**Calculated band gaps for crystals that contain oxygen**

The table below gives the band gaps of 16 crystals that contain oxygen, calculated with PW91 in GPAW. Keep in mind that the structures were not relaxed with the same method: the relaxation was done with PBE. The mean atomic mass follows from the formula of each crystal and was not calculated.

| crystal | structure | mean atomic mass (u) | band gap (eV) |
|---|---|---|---|
| Li2O | antifluorite | 10.0 | 5.004 |
| Y2O3 | R-3c | 45.2 | 4.540 |
| HfO2 | Pca2_1 | 70.2 | 4.345 |
| HfO2 | fluorite | 70.2 | 3.786 |
| HfTiPb2O6 | Pmm2 | 73.7 | 2.352 |
| AlInO3 | R3c | 38.0 | 2.299 |
| Ta2O5 | Pmmn | 63.1 | 2.294 |
| TiSnPb2O6 | Pmm2 | 67.7 | 1.881 |
| SrTi2SnO6 | P4/mmm | 39.8 | 1.595 |
| LiBiO3 | R-3c | 52.8 | 0.461 |
| Cs3Rb3Br2O2 | Fmmm | 84.7 | 0.318 |
| La2AlBiO6 | P4/mmm | 61.0 | 0.000 |
| Ba2TaSbO6 | P4/mmm | 67.3 | 0.000 |
| FeO | rock salt | 35.9 | 0.000 |
| TiVO4 | I-4m2 | 27.1 | 0.000 |
| YAgO3 | P6_3cm | 49.0 | 0.000 |

If you look for a link between band gap and mean atomic mass in these data, you will not find a clear one. Averaged over the 3 crystals that contain hafnium, the band gap is 3.494 eV, compared with 1.415 eV for the remaining ones.